## Calculated band gap and effective electron mass for crystals that contain oxygen

This table holds calculated band gap and effective electron mass for 15 crystals that contain oxygen. The method is BLYP, and the program is Quantum ESPRESSO 7.5. All structures were first relaxed with PBEsol. The calculations here then started from them. Mean atomic mass is given for reference. It is determined by the formula, not computed.

| crystal | structure | mean atomic mass (u) | band gap (eV) | electron mass (mₑ) |
|---|---|---|---|---|
| NbPO5 | P4/nmm | 29.1 | 3.4 | 1.8 |
| Ba2Sc4ZrHfO12 | Pm | 45.8 | 3.5 | 1.5 |
| TiSiSn2O8 | P-1 | 36.8 | 1.9 | 1.3 |
| LaScO3 | R-3c | 46.4 | 4.2 | 1.2 |
| ZrSO | P-4m2 | 46.4 | 1.4 | 1.1 |
| HfTiSn2O8 | P-1 | 49.3 | 2.1 | 1.1 |
| LaAlO3 | R-3c | 42.8 | 4.2 | 0.9 |
| LaYAl2O6 | P4/mmm | 37.8 | 3.3 | 0.6 |
| SiO2 | P3_221 | 20.0 | 5.9 | 0.5 |
| NbAsO5 | P4/nmm | 35.4 | 3.4 | 0.5 |
| GeO2 | P3_221 | 34.9 | 3.5 | 0.4 |
| Mg2SiO4 | spinel | 20.1 | 5.3 | 0.4 |
| ScAl2BiO6 | I-42m | 40.4 | 2.8 | 0.3 |
| ZnTeO4 | F-43m | 42.8 | 1.7 | 0.3 |
| Ba2ZnTeO6 | Fm-3m | 56.4 | 0.7 | 0.2 |

The effective electron mass ranges from 0.2 mₑ for Ba2ZnTeO6 up to 1.8 mₑ for NbPO5. In this table the effective electron mass and the band gap show no clear relation.